For 9 crystals that contain nitrogen we calculated the minimum direct gaps with r2SCAN in VASP 6.6.1, and the table collects those values. Just so it's clear, the relaxation of the structures was done earlier, with PBEsol. Unlike the other values, the mean atomic mass doesn't come from a calculation. The formula fixes it. Some of these crystals exist only on paper, and calculations like these cannot tell us which of them can be made.

| crystal | mean atomic mass (u) | minimum direct gap (eV) |
|---|---|---|
| Hf5GeN8 (F-43m) | 76.94 | 1.175 |
| Al3Ga2As4N (I-4m2) | 53.41 | 0.855 |
| Al2InSbN4 (Pm) | 43.32 | 1.546 |
| Y3Ge6N11 (P4bm) | 42.83 | 3.338 |
| AlBAsN (R3m) | 31.68 | 1.007 |
| Al2InBN4 (Cm) | 29.45 | 2.203 |
| Si2GeN4 (Cc) | 26.40 | 4.145 |
| Si3N4 (I-43d) | 20.04 | 4.886 |
| Si3N4 (Fd-3m) | 20.04 | 4.026 |

For minimum direct gap, the two ends are Si3N4 (I-43d) at 4.886 eV and Al3Ga2As4N at 0.855 eV. There's a tendency here in the other direction. Where the minimum direct gap is larger, the mean atomic mass is usually lower.

If you compare Al2InSbN4 with AlBAsN, it goes against the trend. Al2InSbN4 has the larger minimum direct gap (1.546 eV against 1.007 eV), and still its mean atomic mass (43.32 u) is higher than that of AlBAsN (31.68 u). Take the 3 crystals that contain silicon. Their mean minimum direct gap is 4.352 eV. For the remaining crystals it's 1.687 eV.